Below, 9 single layers are compared by their ionisation energy, effective electron mass and mean nearest-neighbour distance. Every entry is a calculated result, obtained with LDA in SIESTA.

| crystal | ionisation energy (eV) | electron mass (mₑ) | mean nearest-neighbour distance (Å) |
|---|---|---|---|
| PbF4 | 10.63 | 1.07 | 2.05 |
| ZrMo2O8 | 8.93 | 0.62 | 1.78 |
| PbClF | 7.26 | 0.56 | 2.65 |
| SnS2 | 6.80 | 0.35 | 2.57 |
| BN | 6.22 | 0.88 | 1.45 |
| Ga6Se5S | 5.97 | 0.18 | 2.41 |
| Cu2WS4 | 5.83 | 1.21 | 2.24 |
| BiSbTe3 | 5.30 | 0.09 | 3.04 |
| AgBiCl2O | 4.38 | 0.38 | 2.41 |

The mean nearest-neighbour distance ranges from 1.45 Å for BN to 3.04 Å for BiSbTe3. A larger effective electron mass usually goes together with a smaller mean nearest-neighbour distance in this table. PbClF and Ga6Se5S run against this tendency. PbClF has the larger effective electron mass (0.56 mₑ against 0.18 mₑ), yet its mean nearest-neighbour distance is larger (2.65 Å against 2.41 Å). The tendency is broken once more by Cu2WS4 in comparison with ZrMo2O8. Of the two, Cu2WS4 shows the larger effective electron mass, 1.21 mₑ as opposed to 0.62 mₑ. Its mean nearest-neighbour distance of 2.24 Å is larger than that of ZrMo2O8, which is 1.78 Å.